Defect formation energy, outward shift of the neighbours and maximum shift of a host atom of point defects in crystals that contain aluminium

The table lists the defect formation energy, outward shift of the neighbours and maximum shift of a host atom of 14 point defects in crystals that contain aluminium, calculated with PET-OMat-S in UPET 0.3.1.

```
crystal       crystal structure                                                                        defect  defect formation energy (eV)  mean outward shift of neighbours (Å)  max. shift of a host atom (Å)
AlGaIn2N4                    Pm                                                  Al vacancy, cell of 31 atoms                          8.99                                  0.33                           0.39
Hf5NbAl2C4                 P3m1                                    Hf vacancy (site 3 of 5), cell of 35 atoms                          4.97                                  0.13                           0.64
Al3Pt2                    P-3m1                                           Al-on-Pt antisite, cell of 30 atoms                          0.28                                  0.06                           0.21
YAl6GaIn4N12                 P1                                    N vacancy (site 8 of 12), cell of 23 atoms                          3.86                                  0.05                           0.09
AlRu                       R-3m  Ru-on-Al antisite, −1.5% biaxial strain in the (111) plane, cell of 32 atoms                          0.63                                  0.01                           0.02
AlF3                  ReO3 type                                                   F vacancy, cell of 31 atoms                          2.11                                  0.00                           0.05
Sc2Ta2Al3                P6/mmm                                           Al-on-Sc antisite, cell of 28 atoms                          0.58                                  0.00                           0.07
Ti3Al8Mo                   Imm2                             Ti-on-Al antisite (site 1 of 8), cell of 24 atoms                          0.02                                  0.00                           0.03
Al4CuAu                    I422                                           Al-on-Au antisite, cell of 24 atoms                          0.94                                 -0.01                           0.14
Al3CoPtRh                  P4mm                                           Rh-on-Pt antisite, cell of 24 atoms                         -0.29                                 -0.01                           0.03
Al2Ga2SbN3                   Pm                             Sb-on-Ga antisite (next to 1 N), cell of 32 atoms                          0.77                                 -0.09                           0.30
InAlSb2                    P3m1                                           Al-on-In antisite, cell of 36 atoms                         -0.11                                 -0.13                           0.13
Al6Sb5As                     Pm                                    Sb vacancy (site 2 of 5), cell of 23 atoms                          3.27                                 -0.20                           0.43
AlGaSbAs                     Pm                                    Al vacancy (site 2 of 4), cell of 31 atoms                          2.13                                 -0.24                           0.36
```

In most cases, a crystal with a higher defect formation energy also has a larger maximum shift of a host atom. The tendency does not hold for the F vacancy in AlF3 and the Al-on-Pt antisite in Al3Pt2: the F vacancy in AlF3 has the higher defect formation energy, 2.11 eV against 0.28 eV, but a smaller maximum shift of a host atom, 0.05 Å against 0.21 Å. Compare the N vacancy in YAl6GaIn4N12 and the Sb-on-Ga antisite in Al2Ga2SbN3 as well. The defect formation energy of the N vacancy in YAl6GaIn4N12 (3.86 eV) is higher than that of the Sb-on-Ga antisite in Al2Ga2SbN3 (0.77 eV), while the maximum shift of a host atom of the N vacancy in YAl6GaIn4N12 is smaller, with 0.09 Å against 0.30 Å. With almost equal defect formation energy, 2.11 eV for the F vacancy in AlF3 and 2.13 eV for the Al vacancy in AlGaSbAs, the two crystals still differ clearly in maximum shift of a host atom, 0.05 Å against 0.36 Å. Here the defects are treated as neutral, with their energies given for exchange of atoms with the pure elements.